This table covers 13 vanadium-doped crystals. Listed are change in volume per atom and substitution energy, calculated at the r2SCAN level with VASP.

```
crystal	crystal structure	defect	change in volume (%)	substitution energy (eV)
ZrHf3O8	I-42m	V-doped, cell of 24 atoms	-0.4	4.151
Cd2GeSn2O8	C2/m	V-doped, cell of 26 atoms	-2.5	-2.843
WMoO6	P4mm	V-doped, cell of 32 atoms	-0.5	1.693
ZnCd3Se4	P-43m	V-doped, cell of 32 atoms	0.8	0.891
Mg3WN4	Pmn2_1	V-doped, cell of 32 atoms	-0.9	1.432
TaRu3	Cu3Au type	V-doped, cell of 32 atoms	-0.9	0.487
Al2SiO5	P-1	V-doped, cell of 32 atoms	2.0	2.196
GaCuSe2	I-42d	V-doped, cell of 32 atoms	0.1	-0.071
W2MoSi4Ge2	Fmm2	V-doped, cell of 27 atoms	-0.6	-0.340
ZrTa2C3	P-3m1	V-doped, cell of 24 atoms	-2.4	1.865
HfB2	P6/mmm	V-doped, cell of 24 atoms	-2.3	1.626
TiIr3	Cu3Au type	V-doped, cell of 32 atoms	-0.4	0.893
HfTiCN	I-4m2	V-doped, cell of 32 atoms	-0.5	1.588
```

Change in volume per atom is largest for V-doped Al2SiO5 (2.0 %) and smallest for V-doped Cd2GeSn2O8 (−2.5 %). No clear link between substitution energy and change in volume per atom appears in these data.

The defects carry no charge. Atoms removed or added are exchanged with the pure elements.